**Band gaps of crystals of space group R-3m that contain nitrogen, calculated values**

The following table gives the band gaps for 8 crystals of space group R-3m that contain nitrogen. These values come from LDA (VWN) calculations carried out in FLEUR. All structures used here were relaxed beforehand with PBEsol. No calculation enters the mean atomic mass, which is fixed by the chemical formula.

| crystal | band gap (eV) | mean atomic mass (u) |
|---|---|---|
| ScAlN2 | 0.6 | 25.0 |
| Ti5C2N3 | 0.0 | 30.5 |
| ScGaN2 | 1.3 | 35.7 |
| InAlN2 | 1.8 | 42.5 |
| Zr3Ge3N8 | 1.1 | 43.1 |
| ScInN2 | 1.8 | 46.9 |
| Zr2CN | 0.0 | 52.1 |
| Zr2HfTi2N5 | 0.0 | 52.7 |

Ordering the crystals by band gap does not produce a recognizable trend in the mean atomic mass. Crystals that contain zirconium, 3 in number, have a mean band gap of 0.4 eV, whereas the others have one of 1.1 eV. Calculations with LDA (VWN) usually underestimate band gaps relative to measurement.